The table holds 8 crystals of space group P-42m with their band gap and lattice parameter c, all calculated with rev-vdW-DF2 using CP2K.

| crystal | band gap (eV) | c (Å) |
|---|---|---|
| YAl2InN4 | 1.22 | 4.92 |
| Cu2WS4 | 1.28 | 5.20 |
| Al2GaInN4 | 1.74 | 4.59 |
| Si6SnPb | 0.00 | 5.86 |
| Si6SnC | 0.00 | 5.26 |
| TaCuAg2Te4 | 1.13 | 6.05 |
| MgCd5As4 | 0.00 | 6.41 |
| Si6GeSn | 0.24 | 5.65 |

On the whole the lattice parameter c falls as the band gap rises, with some exceptions. TaCuAg2Te4 and Si6SnC do not fit the trend: band gap 1.13 eV against 0.00 eV, yet lattice parameter c 6.05 Å against 5.26 Å, so the lattice parameter c of TaCuAg2Te4 is larger. Averaged over the 3 crystals that contain silicon, the band gap is 0.08 eV. For the rest it is 1.07 eV.